The following values of density of states near the Fermi level, density and volume per atom were calculated for 9 crystals that contain zirconium with mBEEF, using VASP.

```
crystal            DOS within 0.2 eV of the Fermi level (states/eV per atom)  density (g/cm³)  volume per atom (Å³)
ZrTiSi (P-62m)                                                          0.63            5.319                  17.4
ZrHf2VN4 (P3m1)                                                         0.47           10.664                  10.8
ZrTaN (P4/nmm)                                                          0.45           11.184                  14.2
Zr2TaSi2 (P4/mbm)                                                       0.37            8.053                  17.3
ZrGa5Co (P4/mmm)                                                        0.36            7.509                  15.8
ZrHfRuN3 (P3m1)                                                         0.32           10.506                  10.9
ZrHf3N4 (P4/mmm)                                                        0.29           12.382                  11.4
ZrHfTi2Si4 (Pm)                                                         0.25            6.277                  15.8
ZrO (P-62m)                                                             0.03            6.941                  12.8
```

Crystals with a higher density tend to have a smaller volume per atom. The tendency does not hold for ZrTaN and ZrHfRuN3. Although ZrTaN has the higher density, 11.184 g/cm³ compared with 10.506 g/cm³, its volume per atom of 14.2 Å³ is larger than the 10.9 Å³ of ZrHfRuN3. The higher density of ZrTaN compared with ZrHfRuN3, despite its larger volume per atom, follows from its heavier atoms: the mean atomic mass is 95.39 u for ZrTaN and 68.80 u for ZrHfRuN3. ZrTiSi shows the largest volume per atom, 17.4 Å³, while ZrHf2VN4 shows the smallest volume per atom, 10.8 Å³.